**Computed maximum atomic spin moment, degree of spin polarisation near the Fermi level and density of states near the Fermi level for a set of crystals that contain iron**

For 10 crystals that contain iron, the maximum atomic spin moment, degree of spin polarisation near the Fermi level and density of states near the Fermi level were calculated with vdW-DF-C09 in SIESTA. The results follow. The structures used here are those obtained by relaxation with PBEsol.

| crystal | structure | max. spin moment of an atom (μB) | degree of spin polarisation (%) | DOS within 0.2 eV of the Fermi level (states/eV per atom) |
|---|---|---|---|---|
| KLaHfFeO6 | F-43m | 1.61 | 100.0 | 0.333 |
| ScFeO3 | R3m | 2.26 | 64.6 | 0.525 |
| Fe4CoNi | Pm | 2.51 | 36.9 | 0.928 |
| Fe3CoNi2 | P3m1 | 2.59 | 55.5 | 0.873 |
| Fe4Ni3Pt | C2/m | 2.65 | 38.6 | 0.611 |
| FeCoNi2 | Pmm2 | 2.65 | 52.8 | 0.736 |
| FeCoNi2 | F-43m | 2.68 | 65.4 | 1.124 |
| FeRuAs2O6 | R3m | 3.66 | 18.6 | 0.634 |
| NaLaTaFeO6 | F-43m | 3.72 | 7.6 | 0.294 |
| KLaTaFeO6 | F-43m | 3.85 | 7.5 | 0.243 |

Crystals with a larger maximum atomic spin moment tend to have a lower degree of spin polarisation near the Fermi level. The trend does not hold for FeCoNi2 (F-43m) against Fe4CoNi. Although FeCoNi2 (F-43m) has a larger maximum atomic spin moment, 2.68 μB compared with 2.51 μB, its degree of spin polarisation near the Fermi level of 65.4 % is higher than the 36.9 % of Fe4CoNi. At the two ends of the range in degree of spin polarisation near the Fermi level stand KLaHfFeO6, with 100.0 %, and KLaTaFeO6, with 7.5 %.